The effective electron mass and volume per atom of crystals that contain zirconium

The table below collects the effective electron mass and volume per atom of 10 crystals that contain zirconium, all of them calculated with PBE in VASP 6.6.1.

| crystal | electron mass (mₑ) | volume per atom (Å³) |
|---|---|---|
| Zr3HfS8 (P-4m2) | 0.20 | 20.72 |
| ZrSi2SnO8 (P1) | 1.04 | 19.12 |
| Rb2ZrF6 (P-3m1) | 3.40 | 18.53 |
| SrZrO3 (Cm) | 1.36 | 15.44 |
| Ba4Zr3SnO12 (P4/mmm) | 0.58 | 14.98 |
| Ba4ZrHfSn2O12 (I4/mmm) | 0.30 | 14.85 |
| Zr2N2O (Cc) | 1.22 | 13.07 |
| ZrSiGe2O6 (P4/mmm) | 0.23 | 12.00 |
| Zr6SiGeO16 (C2) | 1.60 | 11.11 |
| BaZrAl2O6 (P4/mmm) | 0.63 | 10.72 |

The volumes per atom range from 10.72 Å³ for BaZrAl2O6 up to 20.72 Å³ for Zr3HfS8. If one sets the volume per atom against the effective electron mass, no consistent pattern emerges for these crystals.